# Computed minimum direct gap, mean nearest-neighbour distance and electron affinity for films with (110) faces

Calculated values of minimum direct gap, mean nearest-neighbour distance and electron affinity for 7 films with (110) faces are collected in the table. All calculations used PBE+D3 and were run in SIESTA.

```
crystal	crystal structure	film	minimum direct gap (eV)	mean nearest-neighbour distance (Å)	electron affinity (eV)
InSb(110)	zinc blende	11.7 Å	0.606	2.8559	3.786
CdS(110)	zinc blende	12.4 Å	1.683	2.5133	4.217
ZnSe(110)	zinc blende	4.0 Å	2.654	2.4317	3.245
Zn5Se3S2(110)	–	10 Å, S at the surface	1.945	2.3809	3.777
Zn5Se3O2(110)	–	10 Å, O at the surface	0.553	2.1982	4.455
CdO(110)	zinc blende	5.4 Å	0.910	2.1476	4.580
AlN(110)	zinc blende	4.6 Å	2.047	1.8369	3.592
```

ZnSe(110) has the largest minimum direct gap in the table, at 2.654 eV, and Zn5Se3O2(110) the smallest, at 0.553 eV. The electron affinity broadly decreases as the minimum direct gap increases across the table. The trend does not hold for CdS(110) relative to InSb(110). The minimum direct gap is larger for CdS(110) (1.683 eV) than for InSb(110) (0.606 eV), while the electron affinity is larger for CdS(110) (4.217 eV) than for InSb(110) (3.786 eV).